The table lists formation energy, transverse speed of sound and density for 11 crystals that contain cadmium, calculated with PET-OMat-S in UPET 0.3.1. Mean atomic masses follow from the chemical formulas and are not results of the calculations.

```
crystal               mean atomic mass (u)  formation energy (eV/atom)  transverse speed of sound (km/s)  density (g/cm³)
MgSc2V2Cd (Cmmm)                      54.8                      0.1111                             2.846              4.6
ZnCd2WN4 (Pc)                         66.3                     −0.1100                             2.380              7.5
MgZn2Cd3S6 (P3m1)                     57.1                     −0.8093                             2.296              4.0
Zn3Cd2HgS6 (P1)                       67.8                     −0.6361                             2.174              4.9
LiLaCdSb2 (Pmmm)                     100.4                     −0.5823                             1.923              6.3
MgCd7Se8 (P3m1)                       90.2                     −0.7022                             1.765              5.1
Cd5TeSe3S (Pm)                        95.9                     −0.5798                             1.708              5.2
ZnCd7Te4Se2S2 (Pm)                    99.0                     −0.5259                             1.701              5.3
CdTe (P3_121)                        120.0                     −0.3635                             1.554              6.2
Cs4Cd3PbBr12 (Im-3m)                 101.7                     −1.3947                             1.439              4.5
CdNiTe2 (Cm)                         106.6                     −0.1467                             1.102              6.1
```

MgSc2V2Cd has the highest transverse speed of sound in the table, 2.846 km/s. The lowest transverse speed of sound, 1.102 km/s, belongs to CdNiTe2. Where the transverse speed of sound is higher, the mean atomic mass is mostly lower. The trend does not hold for LiLaCdSb2 and Cd5TeSe3S. With 1.923 km/s against 1.708 km/s, the transverse speed of sound of LiLaCdSb2 is higher, while its mean atomic mass, 100.4 u against 95.9 u, is higher. Of the crystals listed, 4 contain tellurium. Their mean transverse speed of sound is 1.516 km/s, compared with 2.118 km/s for the others.